Using PBEsol as implemented in FLEUR, we computed the band gaps of 8 crystals that contain arsenic, and the table shows them side by side. The atomic positions and cell shapes were taken from r2SCAN relaxations done beforehand. Unlike the other columns, the mean atomic mass comes straight from the formula rather than from the calculations. As a rule, PBEsol underestimates band gaps compared with measurement.

```
crystal       structure  band gap (eV)  mean atomic mass (u)
GaAlAs2           P-4m2          0.995                    62
Ga4SbAs3          P-43m          0.000                    78
In6As5P            P3m1          0.000                    91
In6SbAs3P2         P3m1          0.000                    91
WAs2               C2/m          0.000                   111
B2BiAs            P-4m2          0.240                    76
AlAs        zinc blende          1.344                    51
AlInAsP            P3m1          0.748                    62
```

Sorting the table by mean atomic mass reveals a broad trend: crystals with a higher mean atomic mass mostly have a smaller band gap. Splitting the table helps: the 3 entries that contain aluminium average 1.029 eV in band gap, the remaining ones 0.048 eV.